I ran rev-vdW-DF2 calculations in CP2K 2026.2 for 6 crystals of 5 elements, and the table gives the effective electron mass and band gap that came out of them. For the structures themselves I relied on a prior relaxation with r2SCAN. The mean atomic mass is given by the formula and does not depend on the calculations.

| crystal | mean atomic mass (u) | electron mass (mₑ) | band gap (eV) |
|---|---|---|---|
| Cs3RbLi2In2F12 (R3m) | 47.8 | 0.7 | 5.419 |
| Cs3RbLi2In2Br12 (R3m) | 84.3 | 0.5 | 2.131 |
| Cs3RbLi2In2I12 (R3m) | 112.5 | 0.4 | 1.024 |
| Zn6Cd6TeSe2S9 (P31m) | 68.4 | 0.1 | 0.844 |
| Zn6Cd6Te2SeS9 (P31m) | 70.4 | 0.1 | 0.563 |
| La2Sc8AlInN12 (C2/m) | 39.5 | 0.4 | 0.538 |

As a tendency, the effective electron mass and the band gap rise together in this table. La2Sc8AlInN12 and Zn6Cd6TeSe2S9 go against this: with 0.4 mₑ against 0.1 mₑ, La2Sc8AlInN12 has the larger effective electron mass, while its band gap (0.538 eV) is smaller than that of Zn6Cd6TeSe2S9 (0.844 eV). The 3 crystals that contain rubidium have a mean effective electron mass of 0.5 mₑ, the others one of 0.2 mₑ.